Overview of elastic constant C11, mean nearest-neighbour distance, elastic constant C13 and longitudinal speed of sound in crystals that contain oxygen

This table collects calculated elastic constant C11, mean nearest-neighbour distance, elastic constant C13 and longitudinal speed of sound for 12 crystals that contain oxygen. The calculations used SevenNet-0 and were carried out in SevenNet.

| crystal | structure | C11 (GPa) | mean nearest-neighbour distance (Å) | C13 (GPa) | longitudinal speed of sound (km/s) |
|---|---|---|---|---|---|
| HfSiO4 | I4_1/amd | 386.89 | 1.72 | 138.29 | 7.099 |
| Li2MgPbP2O8 | P-3 | 146.81 | 1.75 | 52.96 | 5.528 |
| Mg4SiGeO8 | P3m1 | 150.65 | 1.82 | 61.15 | 7.192 |
| InCuO2 | P6_3/mmc | 162.71 | 1.94 | 100.48 | 5.179 |
| MnCoO3 | R-3 | 206.08 | 1.94 | 89.31 | 6.032 |
| ScAlO3 | R32 | 345.83 | 1.97 | 120.72 | 9.037 |
| NaNb2AgO6 | R3 | 174.04 | 2.02 | 70.48 | 5.234 |
| YScAlInO6 | R3 | 260.96 | 2.02 | 63.86 | 6.696 |
| ScFeBi2O6 | R3 | 161.43 | 2.09 | 36.20 | 4.174 |
| K2NbSbO6 | P4/mmm | 334.79 | 2.19 | 68.84 | 7.867 |
| CaHgSO | P6_3mc | 103.06 | 2.33 | 46.68 | 4.254 |
| Sr4Bi2O | I4/mmm | 53.48 | 2.89 | 25.46 | 3.017 |

Of the crystals in the table, ScAlO3 has the highest longitudinal speed of sound, at 9.037 km/s, and Sr4Bi2O has the lowest longitudinal speed of sound, at 3.017 km/s. There is a positive tendency: where the longitudinal speed of sound is higher, the elastic constant C11 is usually higher. Compare Mg4SiGeO8 and MnCoO3: the longitudinal speed of sound is 7.192 km/s for Mg4SiGeO8 and 6.032 km/s for MnCoO3, so Mg4SiGeO8 has the higher longitudinal speed of sound. Its elastic constant C11 is nevertheless lower, at 150.65 GPa against 206.08 GPa. Likewise, Li2MgPbP2O8 has a higher longitudinal speed of sound than InCuO2 (5.528 km/s and 5.179 km/s), while its elastic constant C11 of 146.81 GPa is lower than the 162.71 GPa found for InCuO2. For HfSiO4 and Mg4SiGeO8, the longitudinal speed of sound hardly differs (7.099 km/s against 7.192 km/s), whereas the elastic constant C11 differs markedly (386.89 GPa against 150.65 GPa).